Listed here are net spin moment per atom, mean nearest-neighbour distance and density of states near the Fermi level for 7 films with (001) faces. They were obtained from calculations with GPAW at the PBEsol level.

```
crystal        crystal structure                    film  net moment per atom (μB)  mean nearest-neighbour distance (Å)  DOS within 0.2 eV of the Fermi level (states/eV per atom)
Ni(001)                      fcc                   6.9 Å                     0.671                                 2.41                                                       1.76
Co2Cu2Ag(001)               C2/m                   4.3 Å                     0.805                                 2.43                                                       1.62
Fe2Ni3(001)                    –  9 Å, Fe at the surface                     1.445                                 2.45                                                       1.28
FeCo(001)                   Imma                  15.9 Å                     2.196                                 2.41                                                       0.76
MnP(001)                    Pnma                  11.6 Å                     0.774                                 2.25                                                       0.68
MnSi(001)                  P2_13                   4.5 Å                     1.060                                 2.34                                                       0.63
VO2(001)                P4_2/mnm                   4.2 Å                     0.111                                 1.81                                                       0.37
```

The mean nearest-neighbour distance ranges from 1.81 Å for VO2(001) to 2.45 Å for Fe2Ni3(001). A larger mean nearest-neighbour distance mostly goes with a higher density of states near the Fermi level in this set. A counterexample is Fe2Ni3(001) against Ni(001): its mean nearest-neighbour distance is larger (2.45 Å against 2.41 Å), but its density of states near the Fermi level of 1.28 states/eV per atom is lower than the 1.76 states/eV per atom of Ni(001). Co2Cu2Ag(001) (mean nearest-neighbour distance 2.43 Å) and FeCo(001) (mean nearest-neighbour distance 2.41 Å) are nearly matched in mean nearest-neighbour distance. Their densities of states near the Fermi level, 1.62 states/eV per atom and 0.76 states/eV per atom, are not.